For 10 crystals of space group P2_1/c that contain platinum I calculated the formation energy and lattice parameter a with PBEsol, running the calculations in VASP. The results are in the table that follows. Unlike the other columns, the mean atomic mass follows from the formula alone.

\begin{tabular}{lrrr}
\hline
crystal & formation energy (eV/atom) & mean atomic mass (u) & a (Å) \\
\hline
HgPtO2 & -0.42 & 106.92 & 5.01 \\
PdPtSe2S2 & -0.29 & 87.26 & 5.67 \\
NiPtAs4 & -0.40 & 92.24 & 5.85 \\
PdPtAs4 & -0.45 & 100.20 & 5.99 \\
Al9Pt2 & -0.48 & 57.55 & 6.38 \\
Pt5S4 & -0.38 & 122.63 & 6.40 \\
Pt5Se4 & -0.32 & 143.48 & 6.57 \\
PdPtTe4 & -0.31 & 135.32 & 6.60 \\
PtI2 & -0.35 & 149.63 & 6.74 \\
Pt5Te4 & -0.29 & 165.09 & 6.88 \\
\hline
\end{tabular}

I find the largest lattice parameter a for Pt5Te4, 6.88 Å, and the smallest for HgPtO2, 5.01 Å. Crystals with a larger lattice parameter a mostly have a higher mean atomic mass as well.

The tendency does not hold for Al9Pt2 and HgPtO2. The lattice parameter a of Al9Pt2 is 6.38 Å and that of HgPtO2 is 5.01 Å, but the mean atomic mass of Al9Pt2, 57.55 u, is lower than the 106.92 u of HgPtO2. For Pt5S4 6.40 Å, Pt5Se4 6.57 Å, Pt5Te4 6.88 Å, where one element is replaced by the next heavier member of its group, the lattice parameter a goes up every time.